# Calculated Young's modulus, mean nearest-neighbour distance and bulk modulus for a set of crystals of space group P31m

For 17 crystals of space group P31m, the Young's modulus, mean nearest-neighbour distance and bulk modulus were computed with PET-OMat-S in UPET 0.3.1. The table shows them.

```
crystal,Young's modulus (GPa),mean nearest-neighbour distance (Å),bulk modulus (GPa)
Ca6As3Br2Cl,20.45,2.885,31.6
Mg3ZnCd2Te6,36.24,2.769,35.4
Cd6Te3SeS2,36.00,2.667,40.5
AlGa2In3Sb3As3,54.25,2.651,43.0
Cd6Te2SeS3,38.67,2.633,43.9
Al2GaIn3Sb3As3,56.09,2.649,44.4
Cd6TeSe2S3,40.94,2.618,46.0
Cd12TeSe2S9,44.17,2.590,49.4
Si6GeSn5,90.59,2.487,55.2
Al3In3SbAs2P3,78.09,2.529,57.6
Al2In3BSb3P3,81.74,2.346,58.2
AlIn3B2Sb3P3,55.83,2.279,62.9
Si8GeSn3,101.54,2.446,64.2
FeCoNiPd,170.09,2.545,81.9
Zn3Si2GeC3S3,181.76,2.059,116.9
Hf5NbC3,140.50,2.248,145.4
Fe2Co3Ni3Pd,251.55,2.459,196.1
```

The Young's modulus is highest for Fe2Co3Ni3Pd (251.55 GPa) and lowest for Ca6As3Br2Cl (20.45 GPa). Crystals with a higher Young's modulus mostly have a higher bulk modulus as well, though not without exceptions.

Not every pair follows the tendency. Si6GeSn5 has a higher Young's modulus than AlIn3B2Sb3P3 (90.59 GPa against 55.83 GPa), yet its bulk modulus of 55.2 GPa is lower than the 62.9 GPa of AlIn3B2Sb3P3. Of the crystals, 5 contain cadmium. Their mean Young's modulus is 39.20 GPa, that of the others 106.87 GPa.

These results say nothing about whether every crystal here can be made, and some exist only on paper.